# Values of effective hole mass and band gap for crystals that contain scandium

The table lists effective hole mass and band gap for 8 crystals that contain scandium. All values were calculated with TASK in VASP. Relaxation of the structures was done separately, with r2SCAN.

| crystal | hole mass (mₑ) | band gap (eV) |
|---|---|---|
| ScAl2CNO (R-3m) | 0.4 | 0.768 |
| ScIn5N6 (P-4m2) | 0.6 | 0.874 |
| YScN2 (Pmmn) | 0.4 | 0.928 |
| Sc2AlIn2N5 (R3m) | 0.6 | 1.839 |
| ScInN2 (Pmmn) | 0.6 | 2.641 |
| ScGa5N6 (P-4m2) | 0.7 | 2.811 |
| ScAl5N6 (P-4m2) | 1.3 | 3.773 |
| ScAlGa2O6 (R3) | 2.1 | 5.538 |

The series ScAl5N6 1.3 mₑ, ScGa5N6 0.7 mₑ, ScIn5N6 0.6 mₑ differs in one element only, taken from one group. Each step down lowers the effective hole mass. The table shows a tendency. As the effective hole mass grows, the band gap mostly grows as well. The tendency fails for ScIn5N6 and YScN2. The effective hole mass is 0.6 mₑ for ScIn5N6 and 0.4 mₑ for YScN2. The band gap is 0.874 eV for ScIn5N6 and 0.928 eV for YScN2, so that of ScIn5N6 is smaller. In the table, 4 crystals contain aluminium. Their mean effective hole mass is 1.1 mₑ, against 0.6 mₑ for the rest.